The table lists the maximum zone-centre phonon frequency without LO shift and Debye temperature of 17 crystals of space group Pmc2_1, which I calculated with PET-OMat-S in UPET 0.3.1.

```
crystal   max. phonon at Γ, no LO shift (cm⁻¹)  elastic Debye temperature (K)
ZrNbSi2                                  417.3                          515.2
VMoGe4                                   315.8                          449.4
VCo4Ge                                   284.4                          440.4
Al2CoCu                                  437.3                          418.9
NiIrSi2                                  417.6                          411.8
Ni2SiGe                                  362.8                          402.0
Co4GeSn                                  277.1                          374.0
Pt2WSi3                                  409.5                          363.9
NiIrSiGe                                 367.7                          363.2
TiIrSi2                                  467.6                          343.9
PdPtSi2                                  388.7                          336.9
Ta2SiGe                                  372.1                          313.9
HfPdSi2                                  407.2                          282.3
NiPdPtSi                                 405.9                          273.9
TiPtGe2                                  287.3                          265.1
NiPdSn2                                  199.3                          236.1
TiWO5                                    997.7                          207.7
```

The highest maximum zone-centre phonon frequency without LO shift I found is that of TiWO5 (997.7 cm⁻¹). The lowest maximum zone-centre phonon frequency without LO shift is that of NiPdSn2 (199.3 cm⁻¹). There is no clear pattern connecting the Debye temperature with the maximum zone-centre phonon frequency without LO shift in these data. ZrNbSi2 and Pt2WSi3 have nearly the same maximum zone-centre phonon frequency without LO shift (417.3 cm⁻¹ and 409.5 cm⁻¹) but clearly different Debye temperatures (515.2 K and 363.9 K). The 3 crystals that contain titanium have a mean maximum zone-centre phonon frequency without LO shift of 584.2 cm⁻¹, the others one of 361.6 cm⁻¹.